Calculated densities of states near the Fermi level for crystals that contain iridium

Here we compare densities of states near the Fermi level for 8 crystals that contain iridium. The values come from calculations with WC, run in FLEUR MaX-R8.1. The structures were relaxed beforehand with PBEsol, a different method. Mean atomic mass needs no calculation. The formula alone gives it.

| crystal | structure | mean atomic mass (u) | DOS within 0.2 eV of the Fermi level (states/eV per atom) |
|---|---|---|---|
| PtIr9 | P-6m2 | 192.51 | 1.234 |
| NiCu2Ir2Ru3 | C222 | 109.18 | 1.199 |
| IrSi | CsCl type | 110.15 | 1.131 |
| IrRu4W | Amm2 | 130.06 | 0.821 |
| Co3Ir3W2 | Amm2 | 140.14 | 0.732 |
| Co2IrSi3 | P4/mmm | 65.72 | 0.665 |
| Al4Co2NiIr | Pmm2 | 59.59 | 0.499 |
| IrO2 | fluorite | 74.74 | 0.464 |

Density of states near the Fermi level spans from 0.464 states/eV per atom for IrO2 to 1.234 states/eV per atom for PtIr9. So PtIr9 has the highest density of states near the Fermi level and IrO2 the lowest density of states near the Fermi level. Look at density of states near the Fermi level and mean atomic mass side by side. A higher density of states near the Fermi level usually comes with a higher mean atomic mass.

Take NiCu2Ir2Ru3 and Co3Ir3W2. NiCu2Ir2Ru3 has the higher density of states near the Fermi level, 1.199 states/eV per atom against 0.732 states/eV per atom. But its mean atomic mass is lower, 109.18 u against 140.14 u. Of the crystals listed, 3 contain cobalt. On average their density of states near the Fermi level is 0.632 states/eV per atom, against 0.970 states/eV per atom for the rest.